### Results for crystals of space group P-6m2 that contain nickel: formation energies

This table holds formation energies for 14 crystals of space group P-6m2 that contain nickel. The values come from PBE calculations run in Quantum ESPRESSO. The mean atomic mass needs no calculation, since the formula already fixes it.

```
crystal     formation energy (eV/atom)  mean atomic mass (u)
ScNi6AsP3                        -0.60                 51.36
Al2Ni7Si2                        -0.46                 47.36
Al2Ga2Ni7                        -0.35                 54.93
Al2Ni7Ge2                        -0.35                 55.46
Ni8SiGe3                         -0.31                 59.63
Al2Ni7Sn2                        -0.25                 63.84
Co2NiSiGe                        -0.23                 55.45
LaNiAg                           -0.21                101.82
Ni6WMo                           -0.05                 78.99
NiCu3                             0.02                 62.33
CdNi2Pb                           0.03                109.25
CoNi2Pd                           0.06                 70.68
Ni5Pd                             0.08                 66.65
In2NiCu2Ag                        0.10                 87.22
```

In2NiCu2Ag tops the table in formation energy with 0.10 eV/atom, while ScNi6AsP3 comes last with -0.60 eV/atom. Crystals with a higher formation energy mostly have a higher mean atomic mass as well. The tendency does not hold for Ni5Pd and LaNiAg. The formation energy of Ni5Pd is higher, at 0.08 eV/atom against -0.21 eV/atom, but its mean atomic mass is lower: 66.65 u against 101.82 u. Replacing one element by its heavier group neighbours, as in Al2Ni7Si2 -0.46 eV/atom, Al2Ni7Ge2 -0.35 eV/atom, Al2Ni7Sn2 -0.25 eV/atom, increases the formation energy each time. Averaged over the 4 crystals that contain aluminium, the formation energy is -0.35 eV/atom, against -0.11 eV/atom for the rest.